For 20 crystals that contain germanium, the maximum zone-centre phonon frequency without LO shift, minimum optical phonon frequency and mean nearest-neighbour distance have been calculated with PBE, using CP2K 2026.2. The results are collected in the table below. The mean atomic mass is included for reference. It is obtained from the formula and does not depend on the calculations.

| crystal | structure | max. phonon at Γ, no LO shift (cm⁻¹) | min. optical phonon at Γ (cm⁻¹) | mean atomic mass (u) | mean nearest-neighbour distance (Å) |
|---|---|---|---|---|---|
| GeO2 | P6_222 | 938.15 | -115 | 35 | 1.75 |
| Si5Ge | Imm2 | 497.64 | 119 | 36 | 2.37 |
| HfTiGe2O8 | Immm | 789.31 | 80 | 42 | 1.95 |
| GeSnO4 | P2_1/c | 656.60 | 70 | 43 | 1.96 |
| CaGaGeH | P3m1 | 1143.41 | 132 | 46 | 2.11 |
| SiGe | R3m | 452.05 | 89 | 50 | 2.41 |
| GeSnS4 | Cmmm | 344.10 | -104 | 53 | 2.47 |
| CdGeCS | Pmm2 | 660.56 | 95 | 57 | 2.15 |
| Ge3C | P-6m2 | 758.82 | 51 | 57 | 2.14 |
| SrGaGeH | P3m1 | 1068.12 | 105 | 58 | 2.15 |
| SiGe7 | Amm2 | 362.56 | 59 | 67 | 2.47 |
| SiGe2Sn | I-42d | 366.12 | 64 | 73 | 2.51 |
| SiGe2Sn | P3m1 | 364.62 | 41 | 73 | 2.52 |
| ZrNiGe | half-Heusler | 243.22 | 209 | 74 | 2.56 |
| GeSe2 | I-42d | 278.83 | 48 | 77 | 2.41 |
| Ge3Sn | P-3m1 | 259.61 | 37 | 84 | 2.54 |
| Ge5Sn3 | P3m1 | 255.79 | 31 | 90 | 2.60 |
| GeSb2Se4 | I-4m2 | 128.89 | -133 | 90 | 2.85 |
| Rb2PtGe2 | P-3m1 | 373.79 | 13 | 102 | 2.80 |
| SiGePb2 | C2/m | 482.25 | 13 | 129 | 2.64 |

- The maximum zone-centre phonon frequency without LO shift ranges from 128.89 cm⁻¹ for GeSb2Se4 to 1143.41 cm⁻¹ for CaGaGeH.
- The table shows a tendency for the maximum zone-centre phonon frequency without LO shift to decrease as the mean nearest-neighbour distance increases, though not without exceptions.
- The comparison of SiGePb2 with GeSe2 runs against this tendency. Although the mean nearest-neighbour distance of SiGePb2 is larger, at 2.64 Å compared with 2.41 Å, its maximum zone-centre phonon frequency without LO shift of 482.25 cm⁻¹ is higher than the 278.83 cm⁻¹ of GeSe2.
- Taking separately the 3 crystals that contain oxygen, one obtains a mean maximum zone-centre phonon frequency without LO shift of 794.69 cm⁻¹. The other crystals give a mean of 472.96 cm⁻¹.
- For CaGaGeH and CdGeCS, the mean nearest-neighbour distances agree closely, at 2.11 Å and 2.15 Å, whereas the maximum zone-centre phonon frequencies without LO shift, 1143.41 cm⁻¹ and 660.56 cm⁻¹, are clearly distinct.

As is customary, imaginary phonon frequencies are reported in the table as negative numbers. Their occurrence indicates that this form of the structure is not stable.